Using VASP with PBE, the densities of states near the Fermi level were calculated for 15 crystals that contain silicon, and the results are collected in the table below. For the relaxation of the crystal structures, PBEsol was used, a different method from the one behind these values. The column with the mean atomic mass follows from the formula alone and is not a calculated result.

```
crystal      structure  DOS within 0.2 eV of the Fermi level (states/eV per atom)  mean atomic mass (u)
Si4C              C2/m                                                      0.098                    25
Sc2CoSiN4        P-6m2                                                      0.799                    29
Ti3VSi4           Pmmm                                                      0.627                    38
Li4SiPbP4         Amm2                                                      0.220                    39
Ti2Co2NiSi4       P3m1                                                      0.533                    43
Co2RuSi6         P-3m1                                                      0.350                    43
TiRuSi4           R-3m                                                      0.381                    44
VRuSi4          P4/mmm                                                      0.483                    44
Ti2V2Si3Ge        Pmm2                                                      0.645                    44
MoSi2           I4/mmm                                                      0.085                    51
HfTi3Si4          Pmmm                                                      0.553                    54
WSiC2           Pmn2_1                                                      0.473                    59
NiRuSiGe          P4mm                                                      0.343                    65
Zr2HfMoSi4        Pmmm                                                      0.575                    71
Pt4Si3Ge           R3m                                                      0.212                   117
```

Comparing the mean atomic mass with the density of states near the Fermi level does not show a clear pattern in this table. The mean density of states near the Fermi level is 0.585 states/eV per atom for the 3 crystals that contain vanadium and 0.385 states/eV per atom for the others.